Ionisation energy and mean nearest-neighbour distance of films that contain silicon

The table lists ionisation energy and mean nearest-neighbour distance for 12 films that contain silicon, calculated with PBEsol in GPAW.

```
crystal            crystal structure                               film  ionisation energy (eV)  mean nearest-neighbour distance (Å)
SrAl2Si2(11-20)                    –             8 Å, Sr at the surface                     3.7                               2.6005
CaAl2Si2(11-20)                P-3m1                              8.3 Å                     3.9                               2.5695
Si3C(100)                     Pmn2_1                              6.7 Å                     4.7                               1.8462
Be3Si3SbP5(11-20)                  –            11 Å, Sb at the surface                     5.0                               2.1724
ZnSiCS(11-20)                    R3m                              6.6 Å                     5.0                               1.9508
TaSiC2(10-10)                 P6_3mc                              5.5 Å                     5.2                               1.9155
Si3GeBr(010)                       –  13 Å, H-capped, Br at the surface                     5.2                               2.3220
SiS2(110)                      I-42d                              7.6 Å                     6.7                               2.0738
SiO2(100)                   I4_1/amd                              5.3 Å                     6.9                               1.6960
SiGeO4(100)                   Pmn2_1                              8.4 Å                     6.9                               1.7621
HfSiO4(010)                     Cmmm                              6.5 Å                     7.4                               1.8360
SnSiO4(100)                      I-4                             10.5 Å                     8.0                               1.7013
```

Crystals with a larger mean nearest-neighbour distance mostly have a lower ionisation energy. The tendency does not hold for Si3GeBr(010) compared with Si3C(100). Although the mean nearest-neighbour distance of Si3GeBr(010) is larger (2.3220 Å against 1.8462 Å), its ionisation energy, 5.2 eV, is higher than the 4.7 eV of Si3C(100). Si3C(100) and HfSiO4(010) have nearly the same mean nearest-neighbour distance (1.8462 Å and 1.8360 Å) but clearly different ionisation energies (4.7 eV and 7.4 eV). The 4 crystals that contain oxygen have a mean ionisation energy of 7.3 eV. The others have a mean of 4.9 eV.